Mean nearest-neighbour distance and surface energy for a set of films with (010) faces that contain arsenic

Calculations with PET-OMAD-S in UPET gave the mean nearest-neighbour distance and surface energy of 8 films with (010) faces that contain arsenic, which are listed here.

| crystal | crystal structure | film | mean nearest-neighbour distance (Å) | surface energy (J/m²) |
|---|---|---|---|---|
| Ga2In2SbAs3(010) | Cm | 4.2 Å | 2.494 | 0.440 |
| Al2GaInSbAs3(010) | Cm | 10.4 Å | 2.491 | 0.604 |
| In3SbAsP(010) | Cm | 4.4 Å | 2.575 | 0.449 |
| TiWAsP(010) | Imm2 | 6.6 Å | 2.438 | 2.320 |
| AlGaIn2As4(010) | Cm | 10.5 Å | 2.493 | 0.593 |
| Al2GaAsP2(010) | Imm2 | 11.7 Å | 2.362 | 1.025 |
| Ga2In3As5(010) | Cm | 6.4 Å | 2.523 | 0.572 |
| Ga3InSbAs3(010) | Cm | 4.2 Å | 2.465 | 0.464 |

- The mean nearest-neighbour distance ranges from 2.362 Å for Al2GaAsP2(010) to 2.575 Å for In3SbAsP(010).
- The surface energy is mostly lower where the mean nearest-neighbour distance is larger, though not in every case.
- The tendency does not hold for AlGaIn2As4(010) and Ga3InSbAs3(010). Although AlGaIn2As4(010) has the larger mean nearest-neighbour distance, 2.493 Å compared with 2.465 Å, its surface energy of 0.593 J/m² is higher than the 0.464 J/m² of Ga3InSbAs3(010).